# Crystals of three elements: mean nearest-neighbour distance, elastic constant C13, elastic constant C11 and Debye temperature

The table listed the mean nearest-neighbour distance, elastic constant C13, elastic constant C11 and Debye temperature of 7 crystals of three elements, calculated with PET-OMAD-S in UPET.

| crystal | structure | mean nearest-neighbour distance (Å) | C13 (GPa) | C11 (GPa) | elastic Debye temperature (K) |
|---|---|---|---|---|---|
| Ta2NbC3 | I4/mmm | 2.203 | 141.04 | 488 | 523.6 |
| Mg5Ge3H | I4/mcm | 2.333 | 37.43 | 100 | 362.4 |
| YIn2N3 | P-3m1 | 2.357 | 87.38 | 304 | 476.7 |
| GaInP2 | P-4m2 | 2.417 | 54.87 | 124 | 324.6 |
| TaSiGe | P4/nmm | 2.596 | 101.94 | 233 | 400.8 |
| Sn4Se3S5 | R3m | 2.610 | 15.39 | 80 | 259.3 |
| NaZnAs | P4/nmm | 2.731 | 20.43 | 90 | 272.8 |

- Crystals with a higher Debye temperature tended to have a smaller mean nearest-neighbour distance.
- Not every crystal followed this tendency. YIn2N3, with a Debye temperature of 476.7 K, had a higher Debye temperature than Mg5Ge3H (362.4 K), yet its mean nearest-neighbour distance of 2.357 Å was larger than the 2.333 Å of Mg5Ge3H.
- No crystal in the table exceeded NaZnAs in mean nearest-neighbour distance, which came to 2.731 Å, and none fell below Ta2NbC3, at 2.203 Å.